# Maximum shift of a host atom and outward shift of the neighbours of point defects in crystals that contain phosphorus from calculation

The table below collects the calculated maximum shift of a host atom and outward shift of the neighbours of 10 point defects in crystals that contain phosphorus, obtained with PBEsol in VASP 6.6.1.

```
crystal,crystal structure,defect,max. shift of a host atom (Å),mean outward shift of neighbours (Å)
In5Sb2As2P,Cm,"As vacancy (site 2 of 2), cell of 29 atoms",1.11,-0.4
Al3Ga3AsP5,P3m1,"Ga vacancy (site 3 of 3), cell of 35 atoms",0.45,-0.2
Al4Ga2As5P,P3m1,"As vacancy (site 2 of 5), cell of 35 atoms",0.42,-0.3
AlGa3As2P2,P3m1,"Ga vacancy (site 3 of 3), cell of 31 atoms",0.35,-0.2
Ga3SbP2,P3m1,"Sb-on-P antisite (site 2 of 2), cell of 24 atoms",0.18,0.2
Ca2Cu6P5,I4/mmm,"P vacancy (site 3 of 3), cell of 25 atoms",0.14,-0.1
In3AsP2,P-3m1,"P vacancy, cell of 23 atoms",0.12,0.1
CaYPS,Pmmm,"S vacancy, −1.6% biaxial strain in the (100) plane, cell of 31 atoms",0.10,0.0
TaNb3P4,Cm,"Nb vacancy (site 1 of 3), cell of 23 atoms",0.08,0.0
Al4GaP5,R3m,"Ga-on-Al antisite (site 4 of 4), cell of 30 atoms",0.00,0.0
```

In general, a larger outward shift of the neighbours goes with a smaller maximum shift of a host atom, though not in every case. An exception appears with the Sb-on-P antisite in Ga3SbP2 and the S vacancy in CaYPS. Although the Sb-on-P antisite in Ga3SbP2 has the larger outward shift of the neighbours (0.2 Å against 0.0 Å), its maximum shift of a host atom of 0.18 Å is larger than the 0.10 Å of the S vacancy in CaYPS. The 5 crystals that contain arsenic have a mean maximum shift of a host atom of 0.49 Å, the others one of 0.10 Å. The maximum shift of a host atom ranges from 0.00 Å for the Ga-on-Al antisite in Al4GaP5 to 1.11 Å for the As vacancy in In5Sb2As2P.